Calculated work function and density of states near the Fermi level of films with (110) faces

This table holds calculated work function and density of states near the Fermi level for 7 films with (110) faces, obtained with BLYP in SIESTA 5.4.2. All structures had first been relaxed with PBEsol.

| crystal | crystal structure | film | work function (eV) | DOS within 0.2 eV of the Fermi level (states/eV per atom) |
|---|---|---|---|---|
| Mn2CoNi(110) | P4/mmm | 6.1 Å | 4.109 | 1.12 |
| CoCu3(110) | Pmmm | 4.1 Å | 4.564 | 0.97 |
| Al5Cu3Ru2(110) | C2/m | 7.9 Å | 3.915 | 0.37 |
| BaGe2(110) | I4_1/amd | 6.7 Å | 2.436 | 0.29 |
| FeCoPt2(110) | Pmmm | 6.5 Å | 4.607 | 1.00 |
| Sc2ZnAl(110) | Heusler | 7.1 Å | 3.014 | 0.92 |
| TaVWSi6(110) | I4mm | 9.0 Å | 3.621 | 0.72 |

A larger work function tended to go with a higher density of states near the Fermi level. A counterexample was Al5Cu3Ru2(110) compared with Sc2ZnAl(110). Its work function of 3.915 eV exceeded the 3.014 eV of Sc2ZnAl(110), but its density of states near the Fermi level of 0.37 states/eV per atom was lower than the 0.92 states/eV per atom of Sc2ZnAl(110). The work function ranged from 2.436 eV for BaGe2(110) to 4.607 eV for FeCoPt2(110).